Here we list formation energy, density, elastic constant C13 and Young's modulus for 7 crystals of space group I-4m2. The calculations used MACE-MPA-0 and were run in MACE.

| crystal | formation energy (eV/atom) | density (g/cm³) | C13 (GPa) | Young's modulus (GPa) |
|---|---|---|---|---|
| Zr2SiSnO8 | −2.819 | 5.0 | 139 | 169.89 |
| Mg2Cu3O5 | −1.411 | 4.5 | 112 | 69.60 |
| ErNiRuSi2 | −0.870 | 8.1 | 119 | 177.00 |
| GdScSi4 | −0.473 | 4.8 | 74 | 60.87 |
| MgHg4S5 | −0.387 | 6.2 | 44 | 42.41 |
| FeCoB2 | −0.360 | 7.3 | 164 | 360.75 |
| NbAl2Co | −0.237 | 5.8 | 114 | 86.05 |

As a rule of thumb, a higher elastic constant C13 comes with a higher Young's modulus in this table. Some crystals do not follow it. Zr2SiSnO8 is an exception. Its elastic constant C13 is higher than that of ErNiRuSi2 (139 GPa against 119 GPa). Yet its Young's modulus is lower: 169.89 GPa against 177.00 GPa. The elastic constant C13 is highest for FeCoB2 and lowest for MgHg4S5. The values are 164 GPa and 44 GPa.